Below are the surface energy, mean nearest-neighbour distance and work function of 9 films with (100) faces that contain gold. All values were calculated with PBE in the unnamed plane-wave code.

```
crystal,crystal structure,film,surface energy (J/m²),mean nearest-neighbour distance (Å),work function (eV)
Na2Au(100),I4/mcm,11.1 Å,0.37,2.947,2.5
LuZrAu4(100),C2/m,13.3 Å,1.35,2.924,4.8
Zr2Au(100),I4/mmm,9.9 Å,1.73,2.922,3.4
InAu2Sb(100),P2_1/m,11.2 Å,0.35,2.820,4.5
Au9HgSn2(100),C2,8.7 Å,0.42,2.804,4.5
CuAuSn8(100),C222,6.7 Å,0.37,2.779,3.9
AuPdSn8(100),C222,13.2 Å,0.58,2.775,4.2
CuAuSn4Bi4(100),C2,9.9 Å,0.32,2.749,3.8
AlAu(100),P2_1/m,6.4 Å,1.02,2.606,4.3
```

Zr2Au(100) has the highest surface energy in the table, 1.73 J/m², and CuAuSn4Bi4(100) has the lowest, 0.32 J/m². The surface energy does not follow the mean nearest-neighbour distance in any clear way for these crystals. The 4 crystals that contain tin have a mean surface energy of 0.42 J/m², while the others have one of 0.96 J/m².